Band gap, mean nearest-neighbour distance, work function and density of states near the Fermi level in films with (100) faces

The following table contains calculated band gap, mean nearest-neighbour distance, work function and density of states near the Fermi level for 8 films with (100) faces. The calculations used r2SCAN+D3(BJ) as implemented in the unnamed code.

| crystal | crystal structure | film | band gap (eV) | mean nearest-neighbour distance (Å) | work function (eV) | DOS within 0.2 eV of the Fermi level (states/eV per atom) |
|---|---|---|---|---|---|---|
| Li2Mg(100) | Cmcm | 9.8 Å | 0.0 | 2.8404 | 3.530 | 0.5 |
| ZrAl3(100) | I4/mmm | 4.0 Å | 0.0 | 2.7295 | 3.981 | 0.6 |
| BaCu2As2(100) | I4/mmm | 6.3 Å | 0.0 | 2.5452 | 3.821 | 0.6 |
| TiSi2(100) | Fddd | 9.5 Å | 0.0 | 2.4621 | 3.953 | 0.5 |
| Cu2PS4(100) | I-42m | 13.3 Å | 0.0 | 2.1009 | 6.008 | 0.9 |
| Sr2Cu3O5(100) | Cmmm | 3.9 Å | 0.0 | 1.9840 | 4.260 | 0.5 |
| IrO2(100) | P4_2/mnm | 9.1 Å | 0.0 | 1.9444 | 6.125 | 0.7 |
| Mg3RuC4(100) | Immm | 6.8 Å | 0.0 | 1.7867 | 3.462 | 0.4 |

The mean nearest-neighbour distance ranges from 1.7867 Å for Mg3RuC4(100) to 2.8404 Å for Li2Mg(100). For these crystals, the work function and the mean nearest-neighbour distance appear unrelated.